**Calculated band gaps of crystals of space group P3m1**

The values in this table are calculated band gaps for 9 crystals of space group P3m1, obtained with PBEsol+D3 as implemented in GPAW. Geometries were taken from a prior relaxation with PBEsol. The column of mean atomic mass is derived from the formula alone and involves no calculation.

| crystal | mean atomic mass (u) | band gap (eV) |
|---|---|---|
| GaInN2 | 53.1 | 0.331 |
| MgZn2O3 | 33.8 | 1.190 |
| AlGaAsN | 46.4 | 0.000 |
| MgZn2S3 | 41.9 | 2.243 |
| MgZn2Te3 | 89.6 | 1.309 |
| MgZn2Se3 | 65.3 | 1.451 |
| AlGaInAs3 | 72.7 | 0.192 |
| Zn3SnO4 | 47.4 | 0.000 |
| Ga2AsN | 57.1 | 0.000 |

The series MgZn2O3 1.190 eV, MgZn2S3 2.243 eV, MgZn2Se3 1.451 eV, MgZn2Te3 1.309 eV shows no consistent rise or fall in the band gap down the group. The mean atomic mass and the band gap show no clear relation in this table. The mean band gap is 1.548 eV for the 4 crystals that contain magnesium and 0.105 eV for the others. Band gaps from PBEsol+D3 are usually smaller than measured values.